I calculated the effective hole mass, effective electron mass and minimum direct gap for 10 crystals that contain oxygen with PBEsol, using the unnamed plane-wave code, and list the results below.

```
crystal            hole mass (mₑ)  electron mass (mₑ)  minimum direct gap (eV)
SnO2 (P4_2/nmc)              1.06                0.15                    1.035
ZnGeO2 (R-3m)                0.67                0.16                    0.590
Sb2O5 (P2_1/c)               0.86                0.20                    0.436
Zn2SiO4 (Pbam)               1.18                0.28                    2.351
SiGeO4 (Pmn2_1)              1.27                0.37                    2.900
Rb2Ag2SiGeO6 (C2)            1.12                0.42                    1.541
ScAl2GaO6 (R3)               1.68                0.44                    4.783
SrHfO3 (P6_3/mmc)            1.61                0.57                    3.697
VAg3O4 (I-42m)               1.41                0.64                    0.604
SrSO3 (P2_1/m)               2.15                1.02                    4.318
```

Where the effective electron mass is larger, the effective hole mass tends to be larger too. The tendency does not hold for VAg3O4 and ScAl2GaO6. Although VAg3O4 has the larger effective electron mass, 0.64 mₑ compared with 0.44 mₑ, its effective hole mass of 1.41 mₑ is smaller than the 1.68 mₑ of ScAl2GaO6. Among the 3 entries that contain germanium, the effective hole mass averages 1.02 mₑ. The remaining crystals average 1.42 mₑ.